Listed below are the Fermi velocity and mean nearest-neighbour distance of 11 crystals that contain gallium, as calculated with r2SCAN+rVV10 in VASP.

```
crystal            mean Fermi velocity (×10⁵ m/s)  mean nearest-neighbour distance (Å)
LiGa2Pt (Heusler)                          11.060                               2.6356
Li2GaRh (F-43m)                             8.250                               2.5635
GaSi (I-4m2)                               12.234                               2.5846
GaAuO2 (P4mm)                               6.316                               2.1208
GaCuS2 (P4/mmm)                             6.961                               2.4661
GaAgO2 (P4/mmm)                             1.513                               2.0597
GaInO2 (P4mm)                               3.469                               2.0218
GaAuIN (R3m)                                6.739                               2.4963
Li2GaAu (F-43m)                            10.924                               2.6605
GaS (rock salt)                             8.920                               2.5983
GaInTe2 (R-3m)                              9.027                               2.9925
```

Crystals with a higher Fermi velocity tend to have a larger mean nearest-neighbour distance as well. One deviation is seen for GaSi compared with GaInTe2: the Fermi velocity is higher for GaSi (12.234 ×10⁵ m/s) than for GaInTe2 (9.027 ×10⁵ m/s), whereas the mean nearest-neighbour distance of GaSi (2.5846 Å) is smaller than that of GaInTe2 (2.9925 Å). A mean Fermi velocity of 3.766 ×10⁵ m/s is obtained for the 3 crystals that contain oxygen, and one of 9.264 ×10⁵ m/s for the rest.